### Band gaps for crystals of space group P-3m1 that contain oxygen

Below are band gaps for 15 crystals of space group P-3m1 that contain oxygen. The values were computed with HSE06, using the unnamed code. The calculations use structures relaxed earlier with r2SCAN. Unlike the other values, the mean atomic mass is not computed. It is derived from the formula.

| crystal | mean atomic mass (u) | band gap (eV) |
|---|---|---|
| Ba2CaPb3O9 | 72 | 0.00 |
| CrAg2O2 | 60 | 0.00 |
| BaSr2V3O9 | 41 | 0.00 |
| In2O3 | 56 | 2.19 |
| ScGaCu2O4 | 38 | 2.54 |
| Ba2CaSn3O9 | 54 | 2.83 |
| Ba2Ti3PbO9 | 51 | 3.03 |
| Ba2CaTi3O9 | 40 | 3.26 |
| LaAl2BiO6 | 50 | 3.32 |
| ScInW2O8 | 55 | 4.37 |
| Ba2CaZr3O9 | 49 | 4.73 |
| LaScAl2O6 | 33 | 4.96 |
| LaYO3 | 55 | 5.14 |
| Ba2CaHf3O9 | 66 | 5.21 |
| Y2O3 | 45 | 5.75 |

Sorting by mean atomic mass gives no clear pattern in band gap.